# Density and volume per atom of crystals of two elements: calculated values

The table lists the density and volume per atom of 15 crystals of two elements, which I calculated with BLYP+D3(BJ) in VASP. The mean atomic mass is taken from the formula and is not an output of the calculations.

```
crystal    structure  density (g/cm³)  mean atomic mass (u)  volume per atom (Å³)
BN               R3m              2.4                 12.41                   8.6
MnAs       NiAs type              7.0                 64.93                  15.3
MoS2           P-3m1              5.2                 53.36                  17.0
InPd       CsCl type             10.5                110.62                  17.5
ZnS         wurtzite              4.1                 48.72                  19.6
InAs       rock salt              6.8                 94.87                  23.3
SbAs             R3m              6.3                 98.34                  25.8
HgTe           I-4m2              9.6                164.09                  28.5
YSb        rock salt              6.1                105.33                  28.7
InAs     zinc blende              5.5                 94.87                  28.8
SnTe       CsCl type              7.1                123.16                  28.9
MgTe        wurtzite              3.9                 75.95                  32.2
BiTe            R-3m              8.5                168.29                  32.7
BaS        rock salt              4.3                 84.70                  32.9
CdTe     zinc blende              5.7                120.00                  34.7
```

As a tendency, I see a higher density in the crystals whose mean atomic mass is higher. An exception to this tendency: CdTe has a mean atomic mass of 120.00 u, above the 64.93 u of MnAs, but its density (5.7 g/cm³) is lower than that of MnAs (7.0 g/cm³). The lower density of CdTe comes from the room its atoms occupy. Its volume per atom is 34.7 Å³, compared with 15.3 Å³ for MnAs, and this outweighs its heavier atoms. YSb and InAs (rock salt) are a further exception: YSb has the higher mean atomic mass (105.33 u against 94.87 u), yet its density is lower than that of InAs (rock salt) (6.1 g/cm³ against 6.8 g/cm³). YSb is less dense than InAs (rock salt) even though its atoms are heavier. The reason is that they take up more room, with a volume per atom of 28.7 Å³ against 23.3 Å³.